## Point defects in crystals that contain gallium: outward shift of the neighbours and defect formation energy

The table below lists the outward shift of the neighbours and defect formation energy of 18 point defects in crystals that contain gallium. All values were calculated with MACE-MPA-0+D3(BJ) in MACE 0.3.16.

| crystal | crystal structure | defect | mean outward shift of neighbours (Å) | defect formation energy (eV) |
|---|---|---|---|---|
| GaAs | wurtzite | Ga vacancy, cell of 35 atoms | -0.3 | 2.5 |
| GaIn4As2P3 | R3m | P-on-In antisite (site 1 of 4), cell of 30 atoms | -0.1 | 1.6 |
| Ga2CdO4 | spinel | Cd vacancy, cell of 27 atoms | 0.0 | 5.2 |
| Ga2In2TeSe3 | P3m1 | In vacancy (next to 1 Ga and 3 Te), cell of 31 atoms | -0.2 | 1.2 |
| Ga5As4P | R3m | P-on-As antisite (site 4 of 4), cell of 30 atoms | -0.1 | -0.2 |
| GaAlP2 | Pmn2_1 | P-on-Ga antisite, +1.5% biaxial strain in the (001) plane, cell of 32 atoms | -0.1 | 2.3 |
| GaInS2 | P6_3mc | Ga-on-In antisite, +1.5% biaxial strain in the (0001) plane, cell of 32 atoms | -0.1 | -0.3 |
| Ga3InTe2Se2 | P3m1 | In-on-Ga antisite (next to 1 Ga and 3 Te), cell of 32 atoms | 0.1 | 0.3 |
| Ga2In2Te5S | Cm | Ga vacancy (site 2 of 2), cell of 29 atoms | -0.1 | 1.6 |
| Ga4TeSe2S | P3m1 | Ga-on-S antisite, cell of 32 atoms | 0.0 | 2.5 |
| AlGaInN3 | P3m1 | Al-on-Ga antisite, cell of 24 atoms | 0.0 | -2.2 |
| Ga3InSe2S2 | P3m1 | Se vacancy (next to 3 In), cell of 31 atoms | -0.3 | 1.5 |
| AlGaCu2O4 | P-3m1 | Ga-on-Al antisite, cell of 32 atoms | 0.1 | 3.1 |
| GaSe | R3m | Se-on-Ga antisite (site 1 of 2), +2% biaxial strain in the (0001) plane, cell of 28 atoms | 0.2 | 1.0 |
| AlGaIn2O6 | P-6m2 | Al-on-In antisite, cell of 30 atoms | -0.2 | -2.8 |
| Al4GaIn7N12 | P3m1 | Ga-on-In antisite (site 1 of 3), cell of 24 atoms | -0.2 | -1.2 |
| AlGa2Sb3 | P3m1 | Al-on-Sb antisite (next to 3 Al and 1 Ga), cell of 24 atoms | -0.1 | 1.6 |
| GaIn5P6 | P-4m2 | Ga-on-In antisite (site 1 of 3), cell of 24 atoms | -0.1 | -0.3 |

In this table, the outward shift of the neighbours and the defect formation energy do not seem to be related in any clear way.